The elastic constants C13 of 9 crystals of space group P-4m2 were computed at the PBEsol level with VASP 6.6.1. The table below gives the results. Unlike the other columns, the mean atomic mass came from the formula rather than from the calculations.

```
crystal     C13 (GPa)  mean atomic mass (u)
Ba2CdSe2F2         39                 83.29
Sr2CdSe2F2         40                 69.08
InNiSb2            41                104.26
Ca2CdSe2F2         42                 55.50
GaIn2As2P          48                 80.03
LiAgPbN2           54                 70.00
Co2NCl             94                 41.83
Pd2NCl            104                 65.57
TiSi3C4           138                 22.52
```

Of all entries, TiSi3C4 gave the highest elastic constant C13 (138 GPa) and Ba2CdSe2F2 the lowest (39 GPa). Where the mean atomic mass was higher, the elastic constant C13 was usually lower.

An exception appeared between GaIn2As2P and Sr2CdSe2F2. The mean atomic mass was 80.03 u for GaIn2As2P and 69.08 u for Sr2CdSe2F2, but the elastic constant C13 was 48 GPa and 40 GPa, so the elastic constant C13 of GaIn2As2P was higher. The comparison of LiAgPbN2 with Ca2CdSe2F2 also went against the tendency: with the higher mean atomic mass of the two (70.00 u against 55.50 u), LiAgPbN2 still had the higher elastic constant C13 (54 GPa against 42 GPa). Averaged over the 3 crystals that contain selenium, the elastic constant C13 was 40 GPa, against 80 GPa for the rest.